**Density of states near the Fermi level and work function of films with (110) faces**

For each of 11 films with (110) faces, density of states near the Fermi level and work function are given. These were obtained with rev-vdW-DF2, run in CP2K. Structures were relaxed beforehand with PBEsol, not with the method used here.

| crystal | crystal structure | film | DOS within 0.2 eV of the Fermi level (states/eV per atom) | work function (eV) |
|---|---|---|---|---|
| Hf4NbC5(110) | I4/mmm | 4.6 Å | 0.24 | 3.5 |
| Zr4TaC5(110) | I4/mmm | 4.6 Å | 0.26 | 3.4 |
| LiGa2Ir(110) | – | 8 Å, Li at the surface | 0.40 | 4.2 |
| CoNiRuGe6(110) | Imm2 | 13.1 Å | 0.49 | 4.5 |
| ZnPdRuPb(110) | P4mm | 11.4 Å | 0.59 | 4.6 |
| YRh(110) | CsCl type | 19.1 Å | 0.62 | 3.8 |
| WSiGe(110) | I4mm | 4.6 Å | 0.88 | 4.8 |
| TiFe(110) | – | 8 Å, Fe at the surface | 0.91 | 4.7 |
| HfAl(110) | – | 12 Å, Hf at the surface | 0.92 | 3.4 |
| Ti2ZnPd(110) | P4/mmm | 6.8 Å | 1.60 | 4.5 |
| Ti(110) | fcc | 7.2 Å | 1.62 | 3.4 |

No clear relation between the work function and the density of states near the Fermi level is seen in this table.